Distance to the site's neighbours and change in volume per atom in a set of point defects in crystals that contain magnesium

Here are 14 point defects in crystals that contain magnesium. The columns show distance to the site's neighbours and change in volume per atom. These are calculated values. The method is MACE-MPA-0, and the program is MACE.

| crystal | crystal structure | defect | mean distance to neighbours (Å) | change in volume (%) |
|---|---|---|---|---|
| Ba2MgGa7 | P-4m2 | 25% La | 3.5069 | −2.849 |
| Mg2SiO4 | Imma | Al-doped, cell of 28 atoms | 1.9848 | −1.361 |
| Y4MgZnSe8 | F-43m | S-doped, cell of 28 atoms | 2.6969 | −0.878 |
| MgCdF4 | Cmmm | 6.25% O, +1.5% biaxial strain in the (010) plane | 2.2180 | −0.639 |
| Mg2PCl | R3m | S-doped, cell of 28 atoms | 2.4718 | −0.281 |
| K2MgH4 | I4/mmm | 5% O, +3.6% biaxial strain in the (001) plane | 1.9439 | −0.039 |
| LiMg7 | P-6m2 | 16.7% Zr | 3.1606 | 0.313 |
| Mg2Zn3CdO6 | P3m1 | 8.33% Ga | 2.0708 | 0.356 |
| MgSiO3 | C2/c | Zn-doped, cell of 40 atoms | 2.1594 | 0.580 |
| MgSe | zinc blende | I-doped, cell of 32 atoms | 2.9904 | 0.623 |
| MgCu2SiS4 | Pmn2_1 | Se-doped, cell of 32 atoms | 2.4278 | 1.054 |
| MgZnO2 | P-6m2 | 25% N | 2.0659 | 1.721 |
| Mg6ZnCdO8 | P2/m | 6.25% F | 2.2773 | 2.388 |
| Mg4ZnO5 | C2/m | 10% F | 2.2819 | 3.229 |

Among these crystals, Mg4ZnO5 with 10% F has the largest change in volume per atom. Ba2MgGa7 with 25% La has the smallest one. In this set, the change in volume per atom does not follow the distance to the site's neighbours in any clear way. Group the crystals by whether they contain zinc. The 5 that do average 1.363 % in change in volume per atom. The others average −0.289 %.